Comparing oxygen interstitials by defect formation energy and maximum gap near the Fermi level

The following table holds results for 10 oxygen interstitials, namely their defect formation energy and maximum gap near the Fermi level. These were computed with PBE+D3(BJ) in VASP.

| crystal | crystal structure | defect | defect formation energy (eV) | max. gap near the Fermi level (eV) |
|---|---|---|---|---|
| MgZn2Sn3O6 | Pm | O interstitial, cell of 25 atoms | −3.0 | 1.2 |
| SiSe2 | Ibam | O interstitial, cell of 37 atoms | −1.4 | 1.6 |
| ZrSnSeS3 | P3m1 | O interstitial, cell of 25 atoms | −1.8 | 0.6 |
| WSe2 | P6_3/mmc | O interstitial, cell of 25 atoms | −0.1 | 0.8 |
| CdH2O2 | P-3m1 | O interstitial, −1.6% biaxial strain in the (0001) plane, cell of 46 atoms | 1.1 | 1.5 |
| WMoS4 | P-6m2 | O interstitial, cell of 25 atoms | 1.7 | 0.7 |
| AlCl3 | C2/m | O interstitial, −1.5% biaxial strain in the (001) plane, cell of 33 atoms | 0.0 | 3.3 |
| ZrNCl | R-3m | O interstitial, cell of 25 atoms | 0.8 | 1.8 |
| CdBr2 | R-3m | O interstitial, cell of 37 atoms | 0.6 | 2.3 |
| HgO | P3_221 | O interstitial, −0.75% biaxial strain in the (0001) plane, cell of 25 atoms | 1.9 | 1.0 |

There is no clear connection here between the defect formation energy and the maximum gap near the Fermi level.

The energies listed are those of neutral defects, with atoms added or removed by exchange with the pure elements.